# The minimum direct gap and effective hole mass of crystals that contain gallium

VASP 6.6.1 was used with TASK to calculate the minimum direct gap and effective hole mass of 13 crystals that contain gallium. The table gives the results. Before these calculations, the structures had been relaxed with r2SCAN. The mean atomic mass is not a calculated result. It follows from the formula.

```
crystal	structure	minimum direct gap (eV)	mean atomic mass (u)	hole mass (mₑ)
MgGaInO4	Imma	4.2	39	1.42
GaBAsP	Pmm2	0.9	47	0.21
AlGa4P5	I-4m2	2.4	46	0.27
Ga2InSb3	Imm2	0.5	103	0.07
GaIn2SbAs2	I-4m2	0.3	95	0.06
Ga2BP3	I-4m2	1.2	41	0.24
Ga7As3P4	R3m	1.9	60	0.25
NbGaO4	I-4m2	2.9	38	1.23
GaSnBO4	Pnma	4.4	38	1.83
Ga2Se2S	Imm2	2.7	66	1.18
AlGa4Sb5	I-4m2	1.0	91	0.11
AlGa3Sb2As2	Cmm2	1.0	79	0.15
Al5Ga3Sb4As4	Cm	0.7	71	0.22
```

The effective hole mass is largest for GaSnBO4 and smallest for GaIn2SbAs2. The values are 1.83 mₑ and 0.06 mₑ. The minimum direct gap tends to follow the effective hole mass. It is mostly larger where the effective hole mass is larger.

Check Al5Ga3Sb4As4 and AlGa4Sb5 for yourself. Al5Ga3Sb4As4 has the larger effective hole mass (0.22 mₑ, against 0.11 mₑ for AlGa4Sb5), yet its minimum direct gap (0.7 eV) is smaller than that of AlGa4Sb5 (1.0 eV). 3 crystals in the table contain oxygen. Their mean effective hole mass is 1.49 mₑ. The others average 0.28 mₑ.